Densities of states near the Fermi level across crystals that contain sulfur

For 9 crystals that contain sulfur, densities of states near the Fermi level were calculated with HSE06 using VASP 6.6.1. The results are tabulated below. Before the calculations, each structure was relaxed with r2SCAN. Mean atomic masses follow from the chemical formulas and are not results of the calculations.

```
crystal    structure  mean atomic mass (u)  DOS within 0.2 eV of the Fermi level (states/eV per atom)
CuGeSN        P6_3mc                  45.6                                                       0.04
Au3BiS4         C2/m                 116.0                                                       0.09
Cu3SbS4        P-43m                  55.1                                                       0.09
Ag3SF2          Immm                  65.6                                                       0.19
MgHg2Se2S       P3m1                 102.6                                                       0.20
Ag3SCl2         Immm                  71.1                                                       0.25
Cu2HgSbS4      I-42m                  72.2                                                       0.34
VGaS2           R-3m                  46.2                                                       0.34
MoS2          rutile                  53.4                                                       0.41
```

The highest density of states near the Fermi level is found for MoS2 and the lowest density of states near the Fermi level for CuGeSN, at 0.41 states/eV per atom and 0.04 states/eV per atom. Across these crystals, the density of states near the Fermi level gives no clear indication of the mean atomic mass.

These results say nothing about whether each crystal can be made, and some of them exist only as calculated structures.